# Lattice parameter a, effective hole mass and lattice parameter b across crystals of space group Immm that contain oxygen

The table lists lattice parameter a, effective hole mass and lattice parameter b for 10 crystals of space group Immm that contain oxygen. All values were calculated with LAK in VASP.

| crystal | a (Å) | hole mass (mₑ) | b (Å) |
|---|---|---|---|
| HfTiSi2O8 | 5.78 | 1.764 | 6.277 |
| Hf3SiO8 | 6.21 | 1.760 | 6.598 |
| ZrHfSi2O8 | 5.96 | 1.733 | 6.338 |
| HfSiSn2O8 | 6.18 | 1.661 | 6.563 |
| HfSiGe2O8 | 5.88 | 1.625 | 6.247 |
| HfSi2SnO8 | 5.92 | 1.577 | 6.301 |
| HfSi2GeO8 | 5.79 | 1.562 | 6.171 |
| CuBiO2 | 4.04 | 1.514 | 6.035 |
| Si3SnO8 | 5.66 | 1.395 | 6.054 |
| Si2GeSnO8 | 5.76 | 1.380 | 6.153 |

HfTiSi2O8 has the largest effective hole mass, at 1.764 mₑ. Si2GeSnO8 has the smallest, at 1.380 mₑ. There is a tendency here. A larger effective hole mass mostly means a larger lattice parameter b. The tendency does not hold for HfTiSi2O8 and HfSiSn2O8. The effective hole mass is 1.764 mₑ for HfTiSi2O8 and 1.661 mₑ for HfSiSn2O8. The lattice parameter b is 6.277 Å for HfTiSi2O8 and 6.563 Å for HfSiSn2O8, so smaller for HfTiSi2O8. A further exception is CuBiO2 compared with Si2GeSnO8. CuBiO2 has a larger effective hole mass (1.514 mₑ vs. 1.380 mₑ), but its lattice parameter b is smaller (6.035 Å vs. 6.153 Å). Consider the 7 crystals that contain hafnium. On average their effective hole mass is 1.669 mₑ. The remaining crystals average 1.430 mₑ.